Listed below are 8 crystals of space group Cm together with their volume per atom and density, as calculated in SIESTA at the AM05 level.

```
crystal     volume per atom (Å³)  density (g/cm³)
Si5Ge3                    21.348              3.5
Si5Ge2Sn                  22.625              3.7
ZnCd3S4                   23.731              4.6
Si7Sn9                    28.236              4.6
Si5Sn7                    28.450              4.7
GaIn5SbAs5                28.881              5.5
GaIn5Sb5As                33.233              5.5
Si7Pb9                    31.542              6.8
```

The density ranges from 3.5 g/cm³ for Si5Ge3 up to 6.8 g/cm³ for Si7Pb9. There is a tendency, rather than a strict rule, for a larger volume per atom to accompany a higher density. The trend does not hold for GaIn5Sb5As and Si7Pb9. Although the volume per atom of GaIn5Sb5As is larger (33.233 Å³ against 31.542 Å³), its density of 5.5 g/cm³ is lower than the 6.8 g/cm³ of Si7Pb9. Density follows directly from two quantities: the mean atomic mass and the volume per atom. Dividing the first (in u) by the second (in Å³) and multiplying by 1.6605 gives the density in g/cm³.